In a series of UPET 0.3.1 calculations with PET-OMat-S, the Debye temperature, formation energy, bulk modulus and Poisson's ratio were determined for 9 crystals that contain nitrogen, and the table summarizes the outcome.

```json
[
  {"crystal": "HfCuN2 (I4_1/amd)", "elastic Debye temperature (K)": 415, "formation energy (eV/atom)": -0.742, "bulk modulus (GPa)": 177.40, "Poisson's ratio": 0.31},
  {"crystal": "La4C2N5 (C2/m)", "elastic Debye temperature (K)": 442, "formation energy (eV/atom)": -1.099, "bulk modulus (GPa)": 134.73, "Poisson's ratio": 0.27},
  {"crystal": "Ti4Cr2CN (P-3m1)", "elastic Debye temperature (K)": 307, "formation energy (eV/atom)": -0.516, "bulk modulus (GPa)": 179.32, "Poisson's ratio": 0.44},
  {"crystal": "TaW2N3 (R32)", "elastic Debye temperature (K)": 496, "formation energy (eV/atom)": -0.566, "bulk modulus (GPa)": 345.40, "Poisson's ratio": 0.29},
  {"crystal": "ScIn3N4 (Pm)", "elastic Debye temperature (K)": 397, "formation energy (eV/atom)": -0.394, "bulk modulus (GPa)": 123.09, "Poisson's ratio": 0.31},
  {"crystal": "In5BN6 (P31m)", "elastic Debye temperature (K)": 425, "formation energy (eV/atom)": -0.011, "bulk modulus (GPa)": 138.30, "Poisson's ratio": 0.30},
  {"crystal": "YSc2N3 (P2_1/m)", "elastic Debye temperature (K)": 738, "formation energy (eV/atom)": -1.864, "bulk modulus (GPa)": 173.71, "Poisson's ratio": 0.20},
  {"crystal": "TaNb3P3N (Pm)", "elastic Debye temperature (K)": 518, "formation energy (eV/atom)": -0.857, "bulk modulus (GPa)": 207.39, "Poisson's ratio": 0.26},
  {"crystal": "Y3Sc2GaN6 (P3m1)", "elastic Debye temperature (K)": 544, "formation energy (eV/atom)": -1.492, "bulk modulus (GPa)": 168.80, "Poisson's ratio": 0.29}
]
```

Within the table, In5BN6 has the highest formation energy, at −0.011 eV/atom, while YSc2N3 has the lowest, at −1.864 eV/atom. On the whole, the formation energy is lower where the Debye temperature is higher, even if not every pair of crystals follows this pattern. One pair that departs from this trend is In5BN6 and Ti4Cr2CN. Although the Debye temperature of In5BN6 is higher (425 K compared with 307 K), its formation energy of −0.011 eV/atom is higher than the −0.516 eV/atom found for Ti4Cr2CN. If only the 3 crystals that contain scandium are considered, the average formation energy is −1.250 eV/atom, whereas the other crystals give an average of −0.632 eV/atom.